### Results for crystals that contain vanadium: mean nearest-neighbour distances

The following table holds calculated values of the mean nearest-neighbour distances for 7 crystals that contain vanadium. The calculations were done with SevenNet-0 in SevenNet. The mean atomic mass is listed for reference. It follows from the formula and is not a result of the calculations.

| crystal | mean atomic mass (u) | mean nearest-neighbour distance (Å) |
|---|---|---|
| V2AlGaO6 (R3) | 29 | 1.93 |
| Li2VInO4 (P2/m) | 30 | 2.14 |
| V2CoO4 (spinel) | 32 | 2.02 |
| TiVSi4 (Amm2) | 35 | 2.50 |
| VCo2Ni (R-3m) | 57 | 2.43 |
| VMo2N (P6_3/mmc) | 64 | 2.29 |
| Hf2V2Si3Ge (Pm) | 77 | 2.50 |

Where the mean atomic mass is higher, the mean nearest-neighbour distance is mostly larger too. An exception is seen with VMo2N and TiVSi4: VMo2N has the higher mean atomic mass (64 u against 35 u), yet its mean nearest-neighbour distance (2.29 Å) is smaller than that of TiVSi4 (2.50 Å).